**Computed defect formation energy and maximum atomic spin moment for a set of point defects in crystals that contain oxygen**

The table below lists the defect formation energy and maximum atomic spin moment of 8 point defects in crystals that contain oxygen, calculated with PBE in Quantum ESPRESSO.

```
crystal	crystal structure	defect	defect formation energy (eV)	max. spin moment of an atom (μB)
V2Cr2O7	C2/m	V-on-Cr antisite, cell of 33 atoms	-0.73	2.5
Ba2HfTiO6	Amm2	Ba vacancy, cell of 29 atoms	8.47	0.2
MgZnO2	Cm	Mg vacancy, −2% biaxial strain in the (10-10) plane, cell of 31 atoms	8.21	0.3
V2Mn2O7	C2/m	O vacancy (4-fold site), cell of 32 atoms	4.22	3.8
LiTa2AgO6	R3	Ag vacancy, cell of 39 atoms	0.34	0.1
NaLiCu2O4	P-1	Cu vacancy (site 1 of 2), cell of 23 atoms	4.61	0.5
GeO2	I4_1/amd	Ge vacancy, cell of 29 atoms	10.66	0.6
BiFeO3	R3c	Bi vacancy, cell of 29 atoms	3.57	3.4
```

Of all entries, the O vacancy in V2Mn2O7 shows the largest maximum atomic spin moment, 3.8 μB, and the Ag vacancy in LiTa2AgO6 the smallest, 0.1 μB. We find no systematic dependence of the maximum atomic spin moment on the defect formation energy among these crystals. Each defect is taken to be neutral, and the energies refer to atoms added or removed by exchange with the pure elements.